### Density and mean nearest-neighbour distance of crystals that contain antimony

Below are the calculated density and mean nearest-neighbour distance of 13 crystals that contain antimony. The calculations used rev-vdW-DF2 as implemented in VASP 6.6.1.

\begin{tabular}{lrrr}
\hline
crystal & structure & density (g/cm³) & mean nearest-neighbour distance (Å) \\
\hline
SnBiSbTe4 & C2/m & 6.82 & 3.0854 \\
HgGeSb2Te5 & P3m1 & 7.05 & 3.0267 \\
BiSbTe2Se & P2/m & 6.87 & 3.0255 \\
GaBi2SbTe6 & Cm & 7.01 & 2.9605 \\
SnSb2Te2S2 & R3m & 5.77 & 2.8706 \\
ZnGeSb2 & P-4m2 & 6.35 & 2.8202 \\
SiSbI & P3m1 & 5.29 & 2.8165 \\
Al2SbI & P-6m2 & 3.78 & 2.8125 \\
Sn2SbS2I3 & Cmc2\_1 & 5.22 & 2.7820 \\
In3GeSbSe7 & P3m1 & 5.95 & 2.7562 \\
VGe2SbSe5 & P3m1 & 5.72 & 2.6960 \\
AlGa2SbN2 & P3m1 & 5.38 & 2.0837 \\
B2SbN & C2/m & 5.06 & 1.7013 \\
\hline
\end{tabular}

- Among these crystals, SnBiSbTe4 has the largest mean nearest-neighbour distance, 3.0854 Å, and B2SbN has the smallest, 1.7013 Å.
- On the whole, density and mean nearest-neighbour distance rise together in this table: where the density is higher, the mean nearest-neighbour distance is mostly larger too.
- A departure from this pattern is seen for AlGa2SbN2 and Al2SbI. Their densities are 5.38 g/cm³ and 3.78 g/cm³, so AlGa2SbN2 has the higher density, but the mean nearest-neighbour distances are 2.0837 Å and 2.8125 Å, so the mean nearest-neighbour distance of AlGa2SbN2 is smaller.
- With densities of 5.29 g/cm³ and 5.38 g/cm³, SiSbI and AlGa2SbN2 are almost alike in this respect, but the mean nearest-neighbour distance is 2.8165 Å for SiSbI and 2.0837 Å for AlGa2SbN2.